**Films with (11-20) faces that contain sulfur: surface energy, electron affinity and band gap**

We run SIESTA 5.4.2 with PBE on 11 films with (11-20) faces that contain sulfur and report their calculated surface energy, electron affinity and band gap in the table.

| crystal | crystal structure | film | surface energy (J/m²) | electron affinity (eV) | band gap (eV) |
|---|---|---|---|---|---|
| Mg4CdS5(11-20) | R3m | 4.1 Å | 0.502 | 3.01 | 3.4 |
| CdHg2Te2S(11-20) | P3m1 | 4.5 Å | 0.146 | 3.52 | 1.9 |
| ZnHg2SeS2(11-20) | P3m1 | 4.2 Å | 0.224 | 3.63 | 2.0 |
| CdZnS2(11-20) | R3m | 5.9 Å | 0.459 | 3.63 | 2.2 |
| CdPb3S4(11-20) | R-3m | 4.2 Å | 0.214 | 2.91 | 2.0 |
| Be3CdTe2S2(11-20) | R3m | 5.9 Å | 0.403 | 4.08 | 1.4 |
| Pb5SeS4(11-20) | R-3m | 8.6 Å | 0.348 | 3.18 | 1.3 |
| KScTeS(11-20) | R3m | 4.1 Å | 0.252 | 2.75 | 2.1 |
| MgHg4S5(11-20) | R3m | 8.4 Å | 0.302 | 4.47 | 1.3 |
| InCuSeS(11-20) | R3m | 8.0 Å | 0.325 | 4.35 | 0.5 |
| Hg5Te2Se2S(11-20) | R3m | 4.5 Å | 0.182 | 3.64 | 1.6 |

Of all entries, Mg4CdS5(11-20) has the largest band gap, at 3.4 eV, and InCuSeS(11-20) has the smallest, at 0.5 eV. A larger band gap tends to go with a smaller electron affinity in this set. ZnHg2SeS2(11-20) and Pb5SeS4(11-20) run against this tendency: ZnHg2SeS2(11-20) has the larger band gap of the two (2.0 eV against 1.3 eV), yet its electron affinity, 3.63 eV, is larger than that of Pb5SeS4(11-20), 3.18 eV.